We calculated the density, lattice parameter a and formation energy for 10 crystals of space group P6/mmm that contain copper and collected the results in the table below. The method was SevenNet-0, and the program was SevenNet.

| crystal | density (g/cm³) | a (Å) | formation energy (eV/atom) |
|---|---|---|---|
| CaCu5 | 6.5 | 5.088 | -0.13 |
| SrScCu10 | 7.1 | 5.044 | -0.09 |
| LaCu2 | 7.2 | 4.361 | -0.23 |
| SrLaCu10 | 7.5 | 5.192 | -0.13 |
| YCu5 | 7.5 | 5.037 | -0.19 |
| Zn4FeCu | 7.8 | 4.243 | 0.03 |
| SrGdCu10 | 7.8 | 5.141 | -0.13 |
| Zn4NiCu | 8.1 | 4.219 | -0.12 |
| Zn4CuRu | 8.6 | 4.239 | -0.09 |
| ThCu2H2 | 9.7 | 4.200 | -0.30 |

As a rule, a larger lattice parameter a went along with a lower density in this table. The rule was a tendency, and it had exceptions. Not all crystals followed this. Compared with LaCu2, SrGdCu10 had a larger lattice parameter a, 5.141 Å against 4.361 Å, and still a higher density, 7.8 g/cm³ against 7.2 g/cm³.

The tendency did not hold for SrLaCu10 and SrScCu10 either. Although SrLaCu10 had a larger lattice parameter a (5.192 Å, compared with 5.044 Å for SrScCu10), its density (7.5 g/cm³) was higher than that of SrScCu10 (7.1 g/cm³). Looking down the lattice parameter a column, we found the largest value for SrLaCu10 (5.192 Å) and the smallest for ThCu2H2 (4.200 Å). Among the crystals, 3 contain strontium. Their mean lattice parameter a was 5.126 Å, while the others had a mean lattice parameter a of 4.484 Å.